The table below lists the volume per atom and minimum direct gap of 12 crystals of two elements, calculated with optPBE-vdW in VASP.

```
crystal  structure  volume per atom (Å³)  minimum direct gap (eV)
PdSe2       P2_1/c                23.411                      0.6
GeI3           R-3                45.062                      1.6
SrO      rock salt                17.637                      3.5
SiGe          R-3m                22.155                      0.4
BeO       P4_2/mnm                 7.341                      7.3
BeO      rock salt                 6.127                      8.4
CO2       P4_2/mnm                14.615                      6.8
HfO2        Pca2_1                11.309                      4.6
HgF         I4/mmm                19.812                      2.3
CaO      rock salt                14.153                      4.1
C11F7         C2/m                12.323                      2.2
Te2C      P4_2/mnm                39.059                      1.6
```

Compare the minimum direct gap and volume per atom columns: a larger minimum direct gap tends to go with a smaller volume per atom. Not every pair follows this. For GeI3 and SiGe the minimum direct gap is 1.6 eV and 0.4 eV, and the volume per atom is 45.062 Å³ and 22.155 Å³, so GeI3 has the larger minimum direct gap but the larger volume per atom. Among these crystals, SiGe has the smallest minimum direct gap (0.4 eV) and BeO (rock salt) the largest (8.4 eV).